# Crystals that contain gallium: minimum direct gaps

The minimum direct gaps shown below were computed for 11 crystals that contain gallium using HSE06 in VASP. The geometries were taken from an earlier relaxation with PBEsol. Note that the mean atomic mass is determined by the composition, not by the calculations.

```
crystal,structure,minimum direct gap (eV),mean atomic mass (u)
AlGaInN3,P3m1,1.971,42.3
YAl2GaN4,Cm,3.939,33.6
Ga2Cu2Te3S,C2,1.465,85.2
ScAl2GaN4,P-42m,4.741,28.1
Sr2GaBiO6,Fm-3m,0.844,55.0
YGaN2,R-3m,3.174,46.7
Ga3In2As4P,R3m,0.826,76.9
Al2GaInSb4,R3m,0.849,90.7
AlGa3P4,P3m1,2.382,45.0
MgTiGaIr,F-43m,1.777,83.5
YGa2InO6,R3,4.338,43.9
```

In most cases, a crystal with a higher mean atomic mass than another has a smaller minimum direct gap. Not every pair follows this pattern. Although Ga2Cu2Te3S has a higher mean atomic mass than Sr2GaBiO6, 85.2 u versus 55.0 u, its minimum direct gap of 1.465 eV is larger than that of Sr2GaBiO6, which is 0.844 eV. In terms of minimum direct gap, the table spans from Ga3In2As4P, at 0.826 eV, up to ScAl2GaN4, at 4.741 eV.

The calculations leave open whether all of these crystals can be made. Several exist, so far, only on paper.